## Results for crystals of space group P-4m2: volumes per atom

We calculated the volumes per atom of 8 crystals of space group P-4m2 with revPBE in GPAW. The table reports the results. Unlike the other columns, the mean atomic mass requires no calculation beyond the formula.

| crystal | mean atomic mass (u) | volume per atom (Å³) |
|---|---|---|
| SiGe2Sn | 73.01 | 26.2 |
| Si3Pb | 72.86 | 25.3 |
| InBAs2 | 68.87 | 21.2 |
| GaBAs2 | 57.59 | 18.9 |
| HfGeO4 | 52.52 | 11.1 |
| ScGaN2 | 35.67 | 13.6 |
| Si11Ge | 31.80 | 21.0 |
| SiC3 | 16.03 | 8.2 |

At 26.2 Å³, the volume per atom of SiGe2Sn is the largest in the table. At the other end stands SiC3, with 8.2 Å³. Where the mean atomic mass is higher, the volume per atom is usually larger too. Compare HfGeO4 with Si11Ge. The mean atomic mass is 52.52 u for HfGeO4 and 31.80 u for Si11Ge. The volume per atom, however, is 11.1 Å³ for HfGeO4 and 21.0 Å³ for Si11Ge, so it is smaller for HfGeO4.